Below you'll find band gaps for 8 crystals of space group R3. These are calculated values. I used GPAW with PBE. The structures were relaxed first, with PBEsol. These calculations used them as they were. The mean atomic mass is not a result of the runs. It comes from the formula.

```
crystal     mean atomic mass (u)  band gap (eV)
Ga5InSb6                      99           0.00
Ni4Si3Ge                      49           0.00
Ta3V3GaGe                    105           0.00
Ga5SbAs4P2                    69           0.00
LiPb2BiO6                     73           0.84
Y4AlGaN6                      45           2.06
Cd2SiGeO6                     42           2.08
Zr3Ge3N8                      43           2.28
```

If you sort by band gap, the mean atomic mass mostly drops as you go. A larger band gap tends to mean a lower mean atomic mass. Compare LiPb2BiO6 with Ni4Si3Ge. LiPb2BiO6 has a larger band gap (0.84 eV against 0.00 eV). Its mean atomic mass, though, is higher: 73 u against 49 u.